### Table of volume per atom and density of states near the Fermi level for crystals that contain cobalt

The following entries cover 11 crystals that contain cobalt. Their volume per atom and density of states near the Fermi level are calculated values, obtained with rSCAN in VASP. The column of mean atomic mass is fixed by the formula of each crystal and is not a computed result.

```
crystal,structure,volume per atom (Å³),DOS within 0.2 eV of the Fermi level (states/eV per atom),mean atomic mass (u)
LiCoO2,P4/mmm,8.1,0.388,24.47
CoSi2,fluorite,12.5,0.320,38.37
Al5Co2Cu,Pm,12.9,0.330,39.54
TiAlCo2,P4/mmm,12.2,0.308,48.18
Fe2CoNi,P4/mmm,11.4,0.990,57.33
FeCo,CsCl type,11.4,0.379,57.39
Al4CoAgRu2,R-3m,13.3,0.392,59.61
MnInCo2,Heusler,13.4,0.998,71.91
CoNi2Sn,Heusler,12.8,1.485,73.76
NbCoRu2,P4/mmm,13.7,1.030,88.49
MnCo2Pb,Heusler,13.9,0.568,95.00
```

At one end of the range stands MnCo2Pb, with a volume per atom of 13.9 Å³. At the other stands LiCoO2, with 8.1 Å³. As a rule, though not without exceptions, the crystals whose mean atomic mass is higher also have the larger volume per atom. Compared with Al5Co2Cu, FeCo has the higher mean atomic mass (57.39 u against 39.54 u) and yet the smaller volume per atom (11.4 Å³ against 12.9 Å³).